**Crystals that contain thallium compared by minimum direct gaps**

The table lists the minimum direct gaps of 14 crystals that contain thallium, calculated with HSE06@PBE in GPAW. All crystal structures used here come from an earlier relaxation with r2SCAN. The mean atomic mass column is taken from the formulas rather than computed.

| crystal | structure | mean atomic mass (u) | minimum direct gap (eV) |
|---|---|---|---|
| TlAsF6 | R-3 | 49 | 6.378 |
| Tl2SiF6 | Fm-3m | 61 | 6.039 |
| Tl2SnF6 | Fm-3m | 71 | 5.569 |
| CaTlBr3 | cubic perovskite | 97 | 4.730 |
| Tl3SeO4F | I4/mcm | 86 | 4.087 |
| Tl2CdCl4 | I4/mmm | 95 | 3.985 |
| InTlB2O6 | R-3 | 44 | 3.785 |
| TaTl3O4 | I-43m | 107 | 3.705 |
| TlBr | Cmcm | 142 | 2.736 |
| TaTlO3 | Fd-3m | 87 | 2.068 |
| Tl2SnPbF6 | P4/mmm | 85 | 1.481 |
| TlAgTe | Pnma | 147 | 1.201 |
| Tl3AsSe2S | Cm | 125 | 1.193 |
| TlBiTe2 | R-3m | 167 | 0.692 |

Of all entries, TlAsF6 has the largest minimum direct gap, at 6.378 eV, and TlBiTe2 the smallest, at 0.692 eV. As the minimum direct gap rises, the mean atomic mass mostly drops, though not in every case. Compare CaTlBr3 and Tl2SnPbF6: CaTlBr3 has the larger minimum direct gap, 4.730 eV against 1.481 eV, yet its mean atomic mass of 97 u is higher than the 85 u found for Tl2SnPbF6. Another exception is Tl2SnF6. Compared with InTlB2O6, it has a larger minimum direct gap, 5.569 eV against 3.785 eV, yet a mean atomic mass that is higher, 71 u against 44 u. Mean minimum direct gap: 4.711 eV for the 5 crystals that contain fluorine, 2.677 eV for the others.